Computed density and volume per atom of crystals that contain aluminium

Below you will find density and volume per atom of 9 crystals that contain aluminium. The numbers come from r2SCAN calculations run in the unnamed plane-wave code. Mean atomic mass is listed for reference only. It comes from the formula, not from the calculations.

```
crystal             density (g/cm³)  mean atomic mass (u)  volume per atom (Å³)
AlPt (CsCl type)             12.793                   111                  14.4
Al2Pt (I4/mcm)                8.586                    83                  16.1
AlNi2 (P6/mmm)                6.894                    48                  11.6
Ga3AlN4 (Pm)                  5.449                    37                  11.1
Al3Cu2 (P-3m1)                4.752                    42                  14.5
Al3Cu (Cu3Au type)            4.079                    36                  14.7
TiAl (WC type)                3.764                    37                  16.5
TiAl3 (R3m)                   3.456                    32                  15.5
Sc2Al (Immm)                  2.828                    39                  22.9
```

Sorting by density mostly sorts by mean atomic mass as well: crystals with a higher density generally show a higher mean atomic mass. Al3Cu goes against this: its density is higher than that of Sc2Al (4.079 g/cm³ against 2.828 g/cm³), yet its mean atomic mass is lower (36 u against 39 u).

Sc2Al has the heavier atoms, yet it is the less dense of the two. The reason is that its atoms take up more room, 22.9 Å³ per atom against 14.7 Å³ for Al3Cu. Of all the crystals listed, AlPt has the highest density (12.793 g/cm³) and Sc2Al the lowest (2.828 g/cm³).